**Data set: gap between filled and empty levels, substitution energy and change in volume per atom of point defects in crystals that contain lithium**

This data set lists the gap between filled and empty levels, substitution energy and change in volume per atom of 9 point defects in crystals that contain lithium. All values were calculated with PBEsol in the unnamed code.

| crystal | crystal structure | defect | gap between filled and empty levels (eV) | substitution energy (eV) | change in volume (%) |
|---|---|---|---|---|---|
| LiC2O2 | C2/m | Si-doped, cell of 50 atoms | 1.560 | -0.150 | 1.47 |
| LiNbO2 | P6_3/mmc | V-doped, cell of 32 atoms | 1.365 | 0.319 | -1.70 |
| LiLa2FeO6 | R-3 | Sc-doped, cell of 40 atoms | 0.709 | 1.327 | -0.10 |
| Li3AsO4 | Pmn2_1 | N-doped, cell of 32 atoms | 0.500 | 5.296 | 0.88 |
| LiCl | rock salt | Zn-doped, cell of 54 atoms | 0.309 | 3.942 | 1.66 |
| Li2NbBiO6 | R3 | Pb-doped, cell of 70 atoms | 0.000 | 1.161 | 2.29 |
| LiO | P6_3/mmc | Mg-doped, cell of 32 atoms | 0.000 | 0.141 | 2.55 |
| LiTaO3 | R3c | Sc-doped, cell of 40 atoms | 0.000 | -0.251 | 2.42 |
| Li3Bi | Fm-3m | Cd-doped, cell of 32 atoms | 0.000 | 1.386 | 2.79 |

Crystals with a larger change in volume per atom generally have a smaller gap between filled and empty levels, although the pattern is not without exceptions. The trend does not hold for Si-doped LiC2O2 and Sc-doped LiLa2FeO6. Although Si-doped LiC2O2 has the larger change in volume per atom of the two (1.47 % versus -0.10 %), its gap between filled and empty levels of 1.560 eV is larger than that of Sc-doped LiLa2FeO6 (0.709 eV). Every defect in this data set is neutral, and the energies assume that atoms are exchanged with the pure elements.